Table: maximum zone-centre phonon frequency without LO shift, volume per atom, minimum optical phonon frequency and minimum direct gap for crystals of three elements

This page gives calculated maximum zone-centre phonon frequency without LO shift, volume per atom, minimum optical phonon frequency and minimum direct gap for 12 crystals of three elements. The calculations were done in the unnamed code at the r2SCAN level.

<table>
<tr><th>crystal</th><th>max. phonon at Γ, no LO shift (cm⁻¹)</th><th>volume per atom (Å³)</th><th>min. optical phonon at Γ (cm⁻¹)</th><th>minimum direct gap (eV)</th></tr>
<tr><td>HgZnTe2 (P3m1)</td><td>168.75</td><td>31.9</td><td>26</td><td>0.4</td></tr>
<tr><td>MgHg3Te4 (P-43m)</td><td>242.17</td><td>35.1</td><td>14</td><td>0.3</td></tr>
<tr><td>Mg2Cd3Te5 (R3m)</td><td>271.05</td><td>34.7</td><td>22</td><td>1.6</td></tr>
<tr><td>Mg4Se3S (P-6m2)</td><td>290.15</td><td>23.7</td><td>72</td><td>2.9</td></tr>
<tr><td>Mg2TeSe (I-42d)</td><td>304.52</td><td>29.8</td><td>68</td><td>3.0</td></tr>
<tr><td>LiInTe2 (R3m)</td><td>366.82</td><td>33.1</td><td>32</td><td>0.4</td></tr>
<tr><td>MgSiAs2 (I-42d)</td><td>392.43</td><td>23.4</td><td>86</td><td>1.5</td></tr>
<tr><td>HfGeS4 (I4_1/a)</td><td>407.15</td><td>19.4</td><td>85</td><td>0.9</td></tr>
<tr><td>CaTiO3 (P4mm)</td><td>663.32</td><td>11.7</td><td>143</td><td>3.3</td></tr>
<tr><td>LiNbO3 (P4mm)</td><td>776.12</td><td>12.6</td><td>182</td><td>3.1</td></tr>
<tr><td>TaAlO4 (Pbcn)</td><td>869.93</td><td>10.0</td><td>90</td><td>4.0</td></tr>
<tr><td>K3NbO8 (I-42m)</td><td>911.57</td><td>15.0</td><td>44</td><td>3.4</td></tr>
</table>

On the whole, the volume per atom and the minimum optical phonon frequency move in opposite directions: a larger volume per atom tends to come with a lower minimum optical phonon frequency. Mg4Se3S and K3NbO8 do not follow this. The volume per atom of Mg4Se3S is larger (23.7 Å³ versus 15.0 Å³), but its minimum optical phonon frequency of 72 cm⁻¹ is higher than the 44 cm⁻¹ of K3NbO8. The largest volume per atom in the table belongs to MgHg3Te4 (35.1 Å³), the smallest volume per atom to TaAlO4 (10.0 Å³).